Here are 6 crystals that contain carbon. For each one we give the volume per atom, minimum direct gap and longitudinal speed of sound, calculated with LDA in SIESTA.

```
crystal  structure  volume per atom (Å³)  minimum direct gap (eV)  longitudinal speed of sound (km/s)
CuTeCN      P6_3mc                 22.54                    1.516                               3.986
KC            Immm                 24.08                    3.355                               4.696
GePbC2       P-4m2                 14.74                    0.737                               5.484
Ga2CS         P3m1                 15.62                    1.472                               6.047
CO2          I-42d                  7.37                    7.904                              10.076
SiC3         P-4m2                  7.90                    1.763                              13.979
```

The longitudinal speed of sound spans a range from 3.986 km/s for CuTeCN to 13.979 km/s for SiC3. In most cases a higher longitudinal speed of sound goes with a smaller volume per atom. Take KC and CuTeCN. The longitudinal speed of sound of KC is higher, 4.696 km/s against 3.986 km/s. But its volume per atom is larger, 24.08 Å³ against 22.54 Å³.